Using VASP and r2SCAN, the mean nearest-neighbour distance and minimum direct gap were calculated for 15 crystals of space group P-3m1, as listed in the table below.

```
crystal     mean nearest-neighbour distance (Å)  minimum direct gap (eV)
LaLuSc2O6                                 2.114                    3.536
Ba4Nb2O9                                  2.170                    3.521
Sr3SeS2                                   3.051                    3.216
CsAgCl2                                   2.979                    3.200
Sr2CaTe3                                  3.284                    2.923
Y2SeO2                                    2.415                    2.908
Ba2SrTi3O9                                2.147                    2.393
SiCO4                                     1.453                    2.292
MgCdS2                                    2.663                    2.070
Cs2PdC2                                   2.239                    1.892
Ti3SnPb2O9                                2.125                    1.669
CaZn2N2                                   2.170                    1.133
Zr2As2S                                   2.642                    1.082
YScN2                                     2.347                    1.034
CaCd2As2                                  2.782                    0.758
```

Looking at the mean nearest-neighbour distance, SiCO4 is at the low end of the table with 1.453 Å and Sr2CaTe3 at the high end with 3.284 Å. The mean nearest-neighbour distance does not follow the minimum direct gap in any clear way here. Sr2CaTe3 and Y2SeO2 have nearly the same minimum direct gap (2.923 eV and 2.908 eV) but clearly different mean nearest-neighbour distances (3.284 Å and 2.415 Å).